## Volume per atom and effective hole mass of crystals of space group Cmc2_1

Here 8 crystals of space group Cmc2_1 are set side by side by their volume per atom and effective hole mass. Every value was computed with r2SCAN using GPAW.

| crystal | volume per atom (Å³) | hole mass (mₑ) |
|---|---|---|
| Si2N2O | 11.95 | 2.5 |
| Cs2Se3 | 38.94 | 2.4 |
| Na2S3 | 21.25 | 1.7 |
| Ge2N2O | 13.83 | 1.4 |
| Na2GeS3 | 25.02 | 1.3 |
| Li2S3 | 19.12 | 1.3 |
| Ag2GeS3 | 22.42 | 1.0 |
| Li2GeS3 | 20.59 | 0.7 |

At one end of the range stands Si2N2O, whose effective hole mass of 2.5 mₑ is the largest here. At the other end is Li2GeS3, with 0.7 mₑ. Comparing the effective hole mass with the volume per atom reveals no obvious pattern among these crystals. The 5 crystals in the table that contain sulfur have a mean effective hole mass of 1.2 mₑ, compared with 2.1 mₑ for the rest.